### Volume per atom, density of states near the Fermi level and density of crystals of space group P-6m2 that contain nitrogen

For 11 crystals of space group P-6m2 that contain nitrogen, we compute the volume per atom, density of states near the Fermi level and density with AM05, using VASP, and collect the results in the table below. The mean atomic mass does not come from the calculations. It follows directly from the chemical formula.

| crystal | volume per atom (Å³) | DOS within 0.2 eV of the Fermi level (states/eV per atom) | mean atomic mass (u) | density (g/cm³) |
|---|---|---|---|---|
| ZrCrN2 | 10.006 | 0.57 | 42.8 | 7.104 |
| TaNb4C2N3 | 10.839 | 0.43 | 61.9 | 9.477 |
| Nb4MoC2N3 | 10.604 | 0.34 | 53.4 | 8.356 |
| Nb4VC2N3 | 10.414 | 0.49 | 48.9 | 7.791 |
| W2MoN3 | 9.947 | 0.51 | 84.3 | 14.068 |
| W3MoN4 | 10.000 | 0.48 | 87.9 | 14.603 |
| ZrVN2 | 10.012 | 0.49 | 42.5 | 7.056 |
| Nb4WC2N3 | 10.631 | 0.34 | 62.2 | 9.708 |
| Ta3MoN4 | 10.415 | 0.36 | 86.9 | 13.847 |
| ZrTiN2 | 10.545 | 0.27 | 41.8 | 6.578 |
| ZrHfN2 | 11.527 | 0.26 | 74.4 | 10.723 |

Most crystals follow one pattern here: the larger the volume per atom, the lower the density of states near the Fermi level. TaNb4C2N3 does not follow this trend. Its volume per atom is larger than that of ZrTiN2 (10.839 Å³ against 10.545 Å³), but its density of states near the Fermi level is higher (0.43 states/eV per atom against 0.27 states/eV per atom). Of all the crystals here, ZrHfN2 shows the largest volume per atom, at 11.527 Å³, while W2MoN3 shows the smallest volume per atom, at 9.947 Å³.

Whether all of these crystals can be made is a question these calculations do not answer, and some of them exist only on paper.